## Calculated minimum direct gap and elastic constant C44 of crystals of three elements

Calculations with WC in GPAW yield the minimum direct gap and elastic constant C44 of 7 crystals of three elements, which the table collects.

```
crystal                minimum direct gap (eV)  C44 (GPa)
Al3As2P (P3m1)                             2.1         36
ZrCoP (half-Heusler)                       2.0         83
Cu2CN2 (I4/mmm)                            1.3         17
AlInAs2 (P-4m2)                            0.6         42
ScPdAs (half-Heusler)                      0.6         59
Ga5As4P (I-4)                              0.6         55
GaAlSb2 (P-4m2)                            0.5         38
```

In this table, the minimum direct gap and the elastic constant C44 are not related in any clear way. The elastic constant C44 ranges from 17 GPa for Cu2CN2 to 83 GPa for ZrCoP. Taking the 3 crystals that contain phosphorus as a group, their mean elastic constant C44 is 58 GPa, against 39 GPa for all others.